Below are the volume per atom and effective electron mass of 9 crystals of space group Pmma. These were computed, not measured. We used PBEsol as run in VASP 6.6.1. Unlike the other columns, the mean atomic mass was not computed. It was derived from the formula.

```
crystal     mean atomic mass (u)  volume per atom (Å³)  electron mass (mₑ)
LaYAl2O6                    37.8                 10.45               0.729
AgHgTeI                    140.7                 33.82               0.276
Na2Mg2SbAs                  48.5                 24.91               0.141
RbAuTe                     136.7                 35.50               0.452
CsAuTe                     152.5                 38.49               0.347
SiGeO4                      27.5                 18.89               0.515
BaSrTi2O6                   41.7                 12.24               0.548
YZrNO2                      45.2                 13.73               0.423
Sr2ZrHfO6                   54.1                 13.60               0.598
```

Of all the crystals, CsAuTe reached the largest volume per atom: 38.49 Å³. LaYAl2O6 had the smallest volume per atom: 10.45 Å³. We saw a tendency in the table. Where the volume per atom was larger, the mean atomic mass was mostly higher too. SiGeO4 went against this. Its volume per atom was larger than that of BaSrTi2O6 (18.89 Å³ against 12.24 Å³). Yet its mean atomic mass was lower: 27.5 u against 41.7 u. The 3 crystals that contain tellurium had a mean volume per atom of 35.94 Å³. The others averaged 15.64 Å³.